The Fermi velocity and c-axis Drude plasma energy of crystals of space group R-3m

Calculations with PBE in VASP gave the Fermi velocity and c-axis Drude plasma energy of 8 crystals of space group R-3m, which are collected in the table below.

```
crystal  mean Fermi velocity (×10⁵ m/s)  c-axis Drude plasma energy (eV)
CoPtSe2                            2.82                              3.1
TiAl2Rh                            2.91                              4.3
Al2PN                              8.16                              4.6
TaMoSi2                            3.66                              5.1
Co2NiRh                            2.88                              5.5
Al2SbP                             8.60                              5.9
TaNbP2                             6.15                              7.7
Al3Cu                             10.20                              9.7
```

Crystals with a higher Fermi velocity tended to have a higher c-axis Drude plasma energy as well. Compared with Co2NiRh, Al2PN had a higher Fermi velocity, 8.16 ×10⁵ m/s against 2.88 ×10⁵ m/s, and yet a lower c-axis Drude plasma energy, 4.6 eV against 5.5 eV, contrary to the tendency. No crystal in the table exceeded Al3Cu in Fermi velocity (10.20 ×10⁵ m/s), and none fell below CoPtSe2 (2.82 ×10⁵ m/s).